Listed are 11 crystals that contain scandium with their band gap, formation energy and mean nearest-neighbour distance, all computed at the PBEsol level in VASP.

| crystal | structure | band gap (eV) | formation energy (eV/atom) | mean nearest-neighbour distance (Å) |
|---|---|---|---|---|
| NaScHf2O6 | I-42m | 3.2 | -3.22 | 2.13 |
| ScAl6GaN8 | C2/m | 2.6 | -1.28 | 2.01 |
| Sc2GaN3 | Cmc2_1 | 0.9 | -1.39 | 2.00 |
| Sc4AlGa3N8 | Cm | 0.7 | -1.25 | 2.15 |
| ScInPN | R3m | 0.2 | -0.65 | 2.26 |
| ScZr3HfAlN2 | P3m1 | 0.0 | -1.10 | 2.45 |
| ScAlCdCu | F-43m | 0.0 | -0.22 | 2.80 |
| Sc3Ga2In2AsN8 | Pm | 0.0 | -0.66 | 2.03 |
| ScBr2 | fluorite | 0.0 | -1.39 | 2.89 |
| La4LuSc3Si4 | C2/m | 0.0 | -0.62 | 2.97 |
| LuSc2N3 | P-3m1 | 0.0 | -2.07 | 2.27 |

The mean nearest-neighbour distance ranges from 2.00 Å for Sc2GaN3 to 2.97 Å for La4LuSc3Si4. As a rule, the band gap is smaller where the mean nearest-neighbour distance is larger.

ScInPN is an exception: its mean nearest-neighbour distance is larger than that of Sc3Ga2In2AsN8 (2.26 Å against 2.03 Å), yet its band gap is larger (0.2 eV against 0.0 eV). Likewise, the mean nearest-neighbour distance of NaScHf2O6 is larger than that of Sc2GaN3 (2.13 Å against 2.00 Å), while its band gap is larger (3.2 eV against 0.9 eV). With almost equal mean nearest-neighbour distance, 2.13 Å for NaScHf2O6 and 2.15 Å for Sc4AlGa3N8, the two differ clearly in band gap: 3.2 eV against 0.7 eV.